## Table of static permittivity and band gap for crystals of space group R-3

Below are the static permittivity and band gap of 8 crystals of space group R-3. They were calculated, not measured. The method was PBEsol, and the program was VASP.

| crystal | static relative permittivity | band gap (eV) |
|---|---|---|
| AlInF6 | 5.46 | 5.20 |
| CsBrF6 | 6.53 | 4.03 |
| MgAg2C2O6 | 9.59 | 1.31 |
| SrSnO3 | 10.91 | 2.81 |
| CdTiO3 | 21.57 | 3.01 |
| La2SnPbO6 | 26.24 | 2.35 |
| SiSn3O8 | 26.85 | 1.28 |
| TiGeO3 | 28.15 | 1.05 |

The table shows a tendency. A higher static permittivity usually comes with a smaller band gap. An exception appears with CdTiO3 and MgAg2C2O6. With 21.57, CdTiO3 has the higher static permittivity, while MgAg2C2O6 has 9.59. The band gap of CdTiO3, 3.01 eV, is larger than the 1.31 eV of MgAg2C2O6. No crystal in the table exceeds the band gap of AlInF6, which is 5.20 eV. None falls below that of TiGeO3, which is 1.05 eV.